Calculated values of the elastic constant C11, maximum zone-centre phonon frequency without LO shift and Young's modulus are presented for 6 crystals that contain phosphorus. The calculations were carried out with MACE 0.3.16 at the MACE-MPA-0+D3(BJ) level.

| crystal | C11 (GPa) | max. phonon at Γ, no LO shift (cm⁻¹) | Young's modulus (GPa) |
|---|---|---|---|
| LaIn2PO6 (P-3m1) | 187.08 | 567.4 | 105.39 |
| Al6GaP7 (R3m) | 169.19 | 462.2 | 112.79 |
| BaHfP2O8 (P-3m1) | 158.24 | 1151.1 | 97.83 |
| Ga2AsP (R3m) | 142.63 | 347.8 | 104.37 |
| In6SbAs2P3 (P3m1) | 96.46 | 319.8 | 56.57 |
| MnZnPCl (R3m) | 82.58 | 351.8 | 40.53 |

Values of the maximum zone-centre phonon frequency without LO shift range from 319.8 cm⁻¹ for In6SbAs2P3 to 1151.1 cm⁻¹ for BaHfP2O8. On the whole, the data show a positive tendency, with a higher elastic constant C11 mostly found alongside a higher maximum zone-centre phonon frequency without LO shift. BaHfP2O8 and LaIn2PO6 run counter to this tendency. The maximum zone-centre phonon frequency without LO shift of BaHfP2O8 (1151.1 cm⁻¹) exceeds that of LaIn2PO6 (567.4 cm⁻¹), whereas the elastic constant C11 of BaHfP2O8 (158.24 GPa) is lower than that of LaIn2PO6 (187.08 GPa). For Ga2AsP and MnZnPCl, the maximum zone-centre phonon frequency without LO shift differs only slightly (347.8 cm⁻¹ versus 351.8 cm⁻¹), while the elastic constant C11 differs clearly (142.63 GPa versus 82.58 GPa).

Calculations of this sort leave open whether every crystal here can be made, and some remain purely theoretical.